For 8 crystals that contain zinc, the table gives the density of states near the Fermi level, mean nearest-neighbour distance and Fermi velocity, all calculated in VASP at the PBE level.

```json
[
  {"crystal": "HgZnTe2", "structure": "P4/mmm", "DOS within 0.2 eV of the Fermi level (states/eV per atom)": 0.459, "mean nearest-neighbour distance (Å)": 2.968, "mean Fermi velocity (×10⁵ m/s)": 7.477},
  {"crystal": "MgZn", "structure": "Pmmn", "DOS within 0.2 eV of the Fermi level (states/eV per atom)": 0.308, "mean nearest-neighbour distance (Å)": 2.850, "mean Fermi velocity (×10⁵ m/s)": 10.076},
  {"crystal": "ZnAg2Ge", "structure": "Heusler", "DOS within 0.2 eV of the Fermi level (states/eV per atom)": 0.321, "mean nearest-neighbour distance (Å)": 2.840, "mean Fermi velocity (×10⁵ m/s)": 10.004},
  {"crystal": "ZnAl2", "structure": "P-3m1", "DOS within 0.2 eV of the Fermi level (states/eV per atom)": 0.353, "mean nearest-neighbour distance (Å)": 2.827, "mean Fermi velocity (×10⁵ m/s)": 12.809},
  {"crystal": "LiZnSn2", "structure": "P-3m1", "DOS within 0.2 eV of the Fermi level (states/eV per atom)": 0.352, "mean nearest-neighbour distance (Å)": 2.784, "mean Fermi velocity (×10⁵ m/s)": 8.850},
  {"crystal": "ZnSiBi2", "structure": "R3m", "DOS within 0.2 eV of the Fermi level (states/eV per atom)": 0.266, "mean nearest-neighbour distance (Å)": 2.716, "mean Fermi velocity (×10⁵ m/s)": 4.924},
  {"crystal": "Zn2FeSi", "structure": "Heusler", "DOS within 0.2 eV of the Fermi level (states/eV per atom)": 0.820, "mean nearest-neighbour distance (Å)": 2.623, "mean Fermi velocity (×10⁵ m/s)": 3.695},
  {"crystal": "ZnGeN2", "structure": "P-6m2", "DOS within 0.2 eV of the Fermi level (states/eV per atom)": 0.252, "mean nearest-neighbour distance (Å)": 1.998, "mean Fermi velocity (×10⁵ m/s)": 2.943}
]
```

Crystals with a larger mean nearest-neighbour distance tend to have a higher Fermi velocity as well. HgZnTe2 doesn't follow this tendency: its mean nearest-neighbour distance is larger than that of ZnAl2 (2.968 Å against 2.827 Å), yet its Fermi velocity is lower (7.477 ×10⁵ m/s against 12.809 ×10⁵ m/s). At 2.968 Å, the mean nearest-neighbour distance of HgZnTe2 is the largest mean nearest-neighbour distance here. The smallest mean nearest-neighbour distance is that of ZnGeN2, at 1.998 Å.